### Density, minimum optical phonon frequency and maximum zone-centre phonon frequency without LO shift of crystals of three elements

The following table gathers the density, minimum optical phonon frequency and maximum zone-centre phonon frequency without LO shift of 18 crystals of three elements. All values come from calculations with PBEsol, carried out in VASP 6.6.1.

```
crystal               density (g/cm³)  min. optical phonon at Γ (cm⁻¹)  max. phonon at Γ, no LO shift (cm⁻¹)
InAlN2 (Pmn2_1)                  5.54                              100                                720.55
CdSnP2 (P-4m2)                   4.85                               56                                316.06
RbTcO4 (I4_1/a)                  3.70                               52                                922.67
TiNbC2 (R-3m)                    6.53                              212                                712.07
ScAl5N6 (P-4m2)                  3.30                              123                                827.64
Al5C3N (P6_3/mmc)                3.07                               87                                833.21
BPC2 (P222_1)                    3.33                              374                               1017.29
YGaP2 (P3m1)                     3.65                               37                                345.54
V2RuRe (Heusler)                12.10                              161                                246.57
YRuBi (half-Heusler)             9.33                              115                                153.16
NaLiS2 (P3m1)                    2.05                              −52                                456.90
TiIr2W (P4/mmm)                 17.39                               92                                267.66
CaZn5O6 (R3)                     5.11                               96                                579.44
CdAg2Pb (Heusler)               10.71                               70                                 98.76
ZnCdO2 (P4/mmm)                  7.50                              −95                                478.72
SiCO4 (C222_1)                   2.82                              107                               1206.89
ScGaO3 (R3m)                     4.67                              100                                719.81
MnSiO3 (R-3)                     4.63                              173                                760.99
```

Of the crystals in the table, TiIr2W has the highest density, 17.39 g/cm³, and NaLiS2 the lowest, 2.05 g/cm³. In most cases, a crystal with a higher maximum zone-centre phonon frequency without LO shift has a lower density, though this should be read as a tendency rather than a strict rule. The tendency does not hold for InAlN2 and YGaP2. With a higher maximum zone-centre phonon frequency without LO shift (720.55 cm⁻¹ against 345.54 cm⁻¹), InAlN2 still has a higher density (5.54 g/cm³ against 3.65 g/cm³). The crystals RbTcO4 and NaLiS2 also go against the tendency. With 922.67 cm⁻¹ against 456.90 cm⁻¹, RbTcO4 has the higher maximum zone-centre phonon frequency without LO shift of the two, but its density (3.70 g/cm³) is higher than the 2.05 g/cm³ of NaLiS2. As we read down the table of phonon frequencies, we should keep in mind that a negative value denotes an imaginary frequency, and that this signals an unstable structure in the form considered.